The table below lists the substitution energy and distance to the site's neighbours I have calculated so far for 8 point defects in crystals that contain silicon, using r2SCAN in VASP.

| crystal | crystal structure | defect | substitution energy (eV) | mean distance to neighbours (Å) |
|---|---|---|---|---|
| V3Si | Pm-3n | Mo-doped, cell of 32 atoms | 0.0 | 2.75 |
| Si2Sn | I-4m2 | Bi-doped, cell of 30 atoms | 1.3 | 2.69 |
| Si5Sn | P3m1 | Bi-doped, cell of 24 atoms | 1.2 | 2.64 |
| RuSi | CsCl type | As-doped, cell of 32 atoms | 1.7 | 2.56 |
| Si4GeSn | P3m1 | Mg-doped, cell of 36 atoms | 1.1 | 2.54 |
| CoNi2Si6 | Immm | Mn-doped, cell of 36 atoms | 1.1 | 2.30 |
| Al2SiO5 | P-1 | Cd-doped, cell of 32 atoms | 8.2 | 2.16 |
| SiCO4 | P2_1 | Ga-doped, cell of 24 atoms | -1.5 | 1.84 |

I looked for a trend between substitution energy and distance to the site's neighbours but found none that is clear in these data. I find the highest substitution energy for Cd-doped Al2SiO5, at 8.2 eV, and the lowest substitution energy for Ga-doped SiCO4, at -1.5 eV. All defects I consider are neutral. Their energies refer to atoms exchanged with the pure elements.